Distance to the site's neighbours, substitution energy and change in volume per atom computed for silicon-doped crystals

The table lists distance to the site's neighbours, substitution energy and change in volume per atom for 11 silicon-doped crystals, calculated with SevenNet-0 in SevenNet 0.13.0.

```
crystal    crystal structure                                                               defect  mean distance to neighbours (Å)  substitution energy (eV)  change in volume (%)
Al2O3                    R3m                                           Si-doped, cell of 35 atoms                            1.881                       2.1                -0.301
ZnS                      R3m                                           Si-doped, cell of 30 atoms                            2.217                       2.0                 0.272
InP                rock salt                                           Si-doped, cell of 32 atoms                            2.788                       0.9                 0.312
Ga2InP3                 P3m1                                           Si-doped, cell of 24 atoms                            2.334                       0.6                -0.570
Al4CuPt                 R-3m                                           Si-doped, cell of 24 atoms                            2.751                       0.4                -0.681
Al2PbO4                 Ama2                                           Si-doped, cell of 42 atoms                            1.645                       0.4                -0.153
Ge5Sn3                    R3                                           Si-doped, cell of 32 atoms                            2.515                       0.2                -0.547
LaAl3Au                 I4mm                                           Si-doped, cell of 25 atoms                            2.582                       0.1                -0.571
ScPd3             Cu3Au type                                           Si-doped, cell of 32 atoms                            2.777                       0.0                -0.504
ScBSe3                 I-4m2  Si-doped, −1.5% biaxial strain in the (001) plane, cell of 25 atoms                            2.382                      -1.2                 1.995
AlGaCu2O4              P-3m1                                           Si-doped, cell of 32 atoms                            1.829                      -1.7                -1.998
```

Of all entries, Si-doped InP has the largest distance to the site's neighbours, 2.788 Å, and Si-doped Al2PbO4 the smallest, 1.645 Å. In this set of crystals, distance to the site's neighbours shows no clear dependence on substitution energy. Splitting the table into the 3 crystals that contain oxygen and the remainder gives mean distances to the site's neighbours of 1.785 Å and 2.543 Å, respectively. The defects are neutral. Their energies refer to atoms exchanged with the pure elements.